The density of states near the Fermi level and substitution energy of point defects in crystals that contain nitrogen compared

For this exercise we take 9 point defects in crystals that contain nitrogen and tabulate their density of states near the Fermi level and substitution energy, values that were calculated with PBEsol using Quantum ESPRESSO.

```
crystal    crystal structure                      defect  DOS within 0.4 eV of the Fermi level (states/eV per atom)  substitution energy (eV)
B2PN                    P3m1  Si-doped, cell of 48 atoms                                                      0.040                      1.23
WN                  wurtzite  Sb-doped, cell of 36 atoms                                                      0.528                      1.84
Ti8CN3                 P-4m2   O-doped, cell of 24 atoms                                                      0.504                     -1.52
NbN                NiAs type   S-doped, cell of 36 atoms                                                      0.228                      3.28
HfNbCN                 P-6m2   O-doped, cell of 32 atoms                                                      0.272                     -2.96
ZrHfTi2N4             I4/mmm  Mo-doped, cell of 32 atoms                                                      0.401                      2.89
HfMoN2                 P-6m2  Nb-doped, cell of 36 atoms                                                      0.301                      0.61
Hf2CN                   P2/m   S-doped, cell of 24 atoms                                                      0.251                      2.30
AlGaAsN                 P3m1  Fe-doped, cell of 32 atoms                                                      0.210                      0.34
```

The density of states near the Fermi level ranges from 0.040 states/eV per atom for Si-doped B2PN up to 0.528 states/eV per atom for Sb-doped WN. Sorting the crystals by density of states near the Fermi level leaves the substitution energy scattered, so within this table the two are not clearly related.

In what follows the defects are neutral, and the energies assume that atoms are exchanged with the pure elements.